### Table of Young's modulus, volume per atom and Poisson's ratio for crystals of space group P-6m2

For each of 8 crystals of space group P-6m2, the Young's modulus, volume per atom and Poisson's ratio were calculated with PBEsol in VASP 6.6.1 and entered in the table below.

```
crystal     Young's modulus (GPa)  volume per atom (Å³)  Poisson's ratio
NaLiB2C2                      290                   8.5            0.173
W2SiB                         239                  12.9            0.352
CuRu3                         346                  13.1            0.292
Sc2CuAgO4                     117                  13.1            0.363
HfTaAlC                       295                  15.0            0.223
SrLiAs                         70                  23.5            0.214
BaAlGe                         87                  27.5            0.197
CsRbZn2Br6                     13                  30.2            0.366
```

Of the crystals in the table, CsRbZn2Br6 has the largest volume per atom, at 30.2 Å³, and NaLiB2C2 the smallest, at 8.5 Å³. Sorting the table by volume per atom shows the Young's modulus decreasing for the most part. The tendency fails for CuRu3 relative to NaLiB2C2: the volume per atom is larger for CuRu3 (13.1 Å³, as against 8.5 Å³), whereas the Young's modulus is higher (346 GPa, as against 290 GPa).